### Computed density, density of states near the Fermi level and mean nearest-neighbour distance in a set of crystals of space group P4/mmm

Listed here are 13 crystals of space group P4/mmm together with their density, density of states near the Fermi level and mean nearest-neighbour distance. The values were computed with r2SCAN in VASP 6.6.1.

| crystal | density (g/cm³) | DOS within 0.2 eV of the Fermi level (states/eV per atom) | mean nearest-neighbour distance (Å) |
|---|---|---|---|
| ScAs2S4I | 3.417 | 0.29 | 2.528 |
| Sr2NbFeO6 | 5.507 | 0.14 | 2.109 |
| LiInO2 | 6.261 | 0.06 | 2.000 |
| LaGa5Ir | 8.286 | 0.29 | 2.722 |
| TaNbP2 | 8.640 | 0.68 | 2.525 |
| GaAuRe2 | 17.759 | 0.74 | 2.643 |
| Al5Pt | 5.910 | 0.36 | 2.747 |
| InP2BrO4 | 5.082 | 0.09 | 2.139 |
| In6Pd | 7.684 | 0.43 | 2.916 |
| BaSrPb2O6 | 7.855 | 0.17 | 2.302 |
| Ta3Ge5 | 11.213 | 0.71 | 2.808 |
| Na2TiCrO6 | 3.770 | 0.24 | 1.998 |
| BaCaNb2O6 | 5.749 | 0.24 | 2.176 |

In general, the density of states near the Fermi level is higher where the mean nearest-neighbour distance is larger. An exception is found in LaGa5Ir and TaNbP2: the mean nearest-neighbour distance of LaGa5Ir is larger (2.722 Å against 2.525 Å), but its density of states near the Fermi level of 0.29 states/eV per atom is lower than the 0.68 states/eV per atom of TaNbP2.